# Mean nearest-neighbour distance, work function and density of states near the Fermi level of films that contain zirconium

We collect here the mean nearest-neighbour distance, work function and density of states near the Fermi level of 11 films that contain zirconium. r2SCAN calculations in the unnamed code provide every value.

```json
[
  {"crystal": "ZrN(001)", "crystal structure": "rock salt", "film": "20.5 Å", "mean nearest-neighbour distance (Å)": 2.2551, "work function (eV)": 2.1, "DOS within 0.2 eV of the Fermi level (states/eV per atom)": 0.34},
  {"crystal": "YZrN2(11-20)", "crystal structure": "R-3m", "film": "13.2 Å", "mean nearest-neighbour distance (Å)": 2.2496, "work function (eV)": 2.3, "DOS within 0.2 eV of the Fermi level (states/eV per atom)": 0.34},
  {"crystal": "ZrTiSi2(010)", "crystal structure": "Pmn2_1", "film": "20.3 Å", "mean nearest-neighbour distance (Å)": 2.5197, "work function (eV)": 2.5, "DOS within 0.2 eV of the Fermi level (states/eV per atom)": 0.43},
  {"crystal": "ZrHfCN(11-20)", "crystal structure": "R3m", "film": "9.7 Å", "mean nearest-neighbour distance (Å)": 2.1963, "work function (eV)": 3.1, "DOS within 0.2 eV of the Fermi level (states/eV per atom)": 0.34},
  {"crystal": "Zr2N(100)", "crystal structure": "rutile", "film": "13.4 Å", "mean nearest-neighbour distance (Å)": 2.2349, "work function (eV)": 3.4, "DOS within 0.2 eV of the Fermi level (states/eV per atom)": 0.67},
  {"crystal": "ZrTaC2(010)", "crystal structure": "C2/m", "film": "8.0 Å", "mean nearest-neighbour distance (Å)": 2.1773, "work function (eV)": 3.5, "DOS within 0.2 eV of the Fermi level (states/eV per atom)": 0.33},
  {"crystal": "Zr3TiRuW2Si2(010)", "crystal structure": "–", "film": "12 Å, Ti at the surface", "mean nearest-neighbour distance (Å)": 2.5704, "work function (eV)": 3.7, "DOS within 0.2 eV of the Fermi level (states/eV per atom)": 0.80},
  {"crystal": "Zr2Cu(001)", "crystal structure": "I4/mmm", "film": "5.5 Å", "mean nearest-neighbour distance (Å)": 2.7582, "work function (eV)": 3.7, "DOS within 0.2 eV of the Fermi level (states/eV per atom)": 1.90},
  {"crystal": "Zr2Ni5Pd5Si5Ge3(100)", "crystal structure": "–", "film": "8 Å, Zr at the surface", "mean nearest-neighbour distance (Å)": 2.3749, "work function (eV)": 3.9, "DOS within 0.2 eV of the Fermi level (states/eV per atom)": 0.27},
  {"crystal": "ZrAg(001)", "crystal structure": "P4/nmm", "film": "6.5 Å", "mean nearest-neighbour distance (Å)": 2.8819, "work function (eV)": 3.9, "DOS within 0.2 eV of the Fermi level (states/eV per atom)": 1.98},
  {"crystal": "ZrHfSn(10-10)", "crystal structure": "P-62m", "film": "6.7 Å", "mean nearest-neighbour distance (Å)": 2.9268, "work function (eV)": 3.9, "DOS within 0.2 eV of the Fermi level (states/eV per atom)": 1.27}
]
```

As a rule, the crystals with the higher density of states near the Fermi level also show the larger mean nearest-neighbour distance. Compare ZrHfCN(11-20) with Zr2Ni5Pd5Si5Ge3(100): the density of states near the Fermi level of ZrHfCN(11-20), 0.34 states/eV per atom, exceeds that of Zr2Ni5Pd5Si5Ge3(100), 0.27 states/eV per atom, yet the mean nearest-neighbour distance of ZrHfCN(11-20), 2.1963 Å, is smaller than the 2.3749 Å of Zr2Ni5Pd5Si5Ge3(100). The mean nearest-neighbour distance ranges from 2.1773 Å for ZrTaC2(010) to 2.9268 Å for ZrHfSn(10-10).